The table below gives the density of states near the Fermi level, degree of spin polarisation near the Fermi level and net spin moment per atom of 10 crystals of space group P4mm. All values were calculated with LDA in SIESTA 5.4.2. The crystal structures had been relaxed with PBE before these calculations.

| crystal | DOS within 0.2 eV of the Fermi level (states/eV per atom) | degree of spin polarisation (%) | net moment per atom (μB) |
|---|---|---|---|
| Zr2HfVN4 | 0.55 | 33 | 0.2 |
| Co2Cu4PtRu | 0.79 | 18 | 0.2 |
| CoCu2Ag3 | 0.82 | 63 | 0.3 |
| Co2Cu4PdPt | 0.78 | 53 | 0.5 |
| Li3Mn2Zn3 | 0.74 | 48 | 0.9 |
| Li3Zn3Cr2 | 0.54 | 18 | 1.0 |
| Fe2CoNi2Pt5 | 1.13 | 43 | 1.1 |
| Fe2Co3Cu3 | 0.84 | 57 | 1.2 |
| FeCo3Ni3Pt | 1.20 | 62 | 1.2 |
| Mn3Co3Pt2 | 1.18 | 29 | 2.0 |

The highest density of states near the Fermi level in the table belongs to FeCo3Ni3Pt, at 1.20 states/eV per atom. The lowest belongs to Li3Zn3Cr2, at 0.54 states/eV per atom. As a rule, the density of states near the Fermi level is higher where the net spin moment per atom is larger, though the rule is not strict.

Compare Li3Zn3Cr2 with Co2Cu4PtRu. The net spin moment per atom of Li3Zn3Cr2 is larger (1.0 μB against 0.2 μB), while its density of states near the Fermi level is lower (0.54 states/eV per atom against 0.79 states/eV per atom), contrary to the tendency. Averaged over the 7 crystals that contain cobalt, the density of states near the Fermi level is 0.96 states/eV per atom. The remaining crystals give a mean of 0.61 states/eV per atom. Calculations of this kind do not show whether all of these crystals can be made, and some of them exist only on paper.